# Comparing surface energy and mean nearest-neighbour distance across films that contain silicon

Here we have calculated the surface energy and mean nearest-neighbour distance for 9 films that contain silicon, using PET-OMat-S as the method and UPET 0.3.1 as the program, and collected the results in a table.

| crystal | crystal structure | film | surface energy (J/m²) | mean nearest-neighbour distance (Å) |
|---|---|---|---|---|
| TaWMo2Si8(010) | Cmm2 | 11.8 Å | 2.090 | 2.558 |
| LaIr2Si2(100) | P4/nmm | 6.3 Å | 1.407 | 2.550 |
| ZnSiN2(11-20) | R-3m | 5.6 Å | 1.200 | 1.841 |
| ThSiO4(110) | I4_1/amd | 7.6 Å | 1.046 | 1.770 |
| Si2GeC(100) | Pmn2_1 | 8.5 Å | 1.035 | 2.005 |
| YVSi2(110) | Pmc2_1 | 9.2 Å | 1.001 | 2.530 |
| CaSi(100) | Cmcm | 6.7 Å | 0.907 | 2.734 |
| ZnSiCS(11-20) | R3m | 9.9 Å | 0.648 | 1.989 |
| MgSiAs2(11-20) | P3m1 | 4.0 Å | 0.272 | 2.352 |

Reading down the column, we find that the mean nearest-neighbour distance is largest for CaSi(100), at 2.734 Å, and smallest for ThSiO4(110), at 1.770 Å. If we compare the mean nearest-neighbour distance with the surface energy, no clear pattern appears in these data.